Calculated Debye temperature, mean nearest-neighbour distance and band gap of crystals that contain lead

The Debye temperature, mean nearest-neighbour distance and band gap in this table belong to 11 crystals that contain lead and result from calculations with PBE in GPAW 26.7.0.

```
crystal    structure  elastic Debye temperature (K)  mean nearest-neighbour distance (Å)  band gap (eV)
Li2InPb      Heusler                         178.36                               3.0162            0.0
Pb2TeSe         R-3m                         185.91                               3.1570            0.6
LaSn2Pb       P4/mmm                         186.64                               3.4402            0.0
ScPb3Se4       Pm-3m                         191.46                               3.0330            0.0
Pb3SeS2        P-3m1                         214.06                               3.0210            0.4
GePb3Se4       Pm-3m                         214.76                               3.0484            0.0
Cd3PbSe4       Pm-3m                         218.24                               2.9271            0.0
GePbSe2       P4/mmm                         240.78                               2.9849            0.0
Si6SnPb          R3m                         356.20                               2.4669            0.0
CaTi2PbO6       Pmm2                         378.80                               1.9721            2.4
CaPbB4C4        I422                         566.73                               1.8048            0.3
```

You can see a tendency for the mean nearest-neighbour distance to be smaller where the Debye temperature is higher. The tendency breaks for GePb3Se4 and Li2InPb. With 214.76 K against 178.36 K, the Debye temperature of GePb3Se4 is higher, yet its mean nearest-neighbour distance (3.0484 Å) is larger than that of Li2InPb (3.0162 Å).